Calculations with VASP at the r2SCAN+D3(BJ) level supply the volume per atom, density and band gap of the 8 crystals that contain hydrogen assembled in the table. The mean atomic mass requires no calculation, since it is fixed by the formula of each crystal.

| crystal | structure | volume per atom (Å³) | mean atomic mass (u) | density (g/cm³) | band gap (eV) |
|---|---|---|---|---|---|
| ZnH2O2 | P-3m1 | 7.88 | 19.88 | 4.2 | 3.2 |
| AlH2N | P3m1 | 9.49 | 10.75 | 1.9 | 5.1 |
| H4CSN2 | Pnma | 10.26 | 9.51 | 1.5 | 3.6 |
| TeH2O3 | P1 | 10.74 | 29.60 | 4.6 | 3.9 |
| AuHO | Aem2 | 12.35 | 71.33 | 9.6 | 0.5 |
| MnH4S2Cl2 | C2/m | 16.39 | 21.55 | 2.2 | 2.5 |
| SrH2 | fluorite | 16.51 | 29.88 | 3.0 | 1.2 |
| Ca5Ge3H | I4/mcm | 23.52 | 46.59 | 3.3 | 0.0 |

On the whole, the band gap and the mean atomic mass move in opposite directions: where the band gap is larger, the mean atomic mass is usually lower. One pair that goes against it is TeH2O3 and ZnH2O2. Although TeH2O3 has the larger band gap, 3.9 eV compared with 3.2 eV, its mean atomic mass of 29.60 u is higher than the 19.88 u of ZnH2O2. Ca5Ge3H has the smallest band gap in the table, 0.0 eV, whereas that of AlH2N, 5.1 eV, is the largest.